Minimum direct gaps of crystals that contain caesium

The table lists minimum direct gaps for 10 crystals that contain caesium, calculated with PBEsol in FLEUR MaX-R8.1. The mean atomic mass is taken from the formula, not computed.

| crystal | structure | minimum direct gap (eV) | mean atomic mass (u) |
|---|---|---|---|
| Cs2GeSnI6 | P4/m | 0.17 | 121.86 |
| CsPbBr3 | Pnma | 2.86 | 115.96 |
| CsAuO | Cmcm | 1.58 | 115.29 |
| CsInSe2 | I4/mcm | 1.71 | 101.42 |
| Cs4Br3Cl | Im-3m | 4.57 | 100.85 |
| Cs3CuO | P6_3/mmc | 1.59 | 95.66 |
| Cs2GeSnBr6 | P4/m | 0.21 | 93.66 |
| CsSrCl3 | Cm | 5.16 | 65.38 |
| CsRbHfF6 | P3m1 | 7.31 | 56.76 |
| CsMgCl3 | P6_3/mmc | 5.23 | 52.71 |

The minimum direct gap ranges from 0.17 eV for Cs2GeSnI6 to 7.31 eV for CsRbHfF6. A higher mean atomic mass generally goes with a smaller minimum direct gap here, though not in every case.

The tendency fails for CsPbBr3 compared with Cs2GeSnBr6. Its mean atomic mass is higher (115.96 u against 93.66 u), but its minimum direct gap is larger (2.86 eV against 0.21 eV). With almost equal mean atomic masses, 101.42 u for CsInSe2 and 100.85 u for Cs4Br3Cl, the two crystals still differ clearly in minimum direct gap: 1.71 eV against 4.57 eV. Crystals that contain chlorine (3 in the table) average 4.99 eV in minimum direct gap, while the others average 2.20 eV.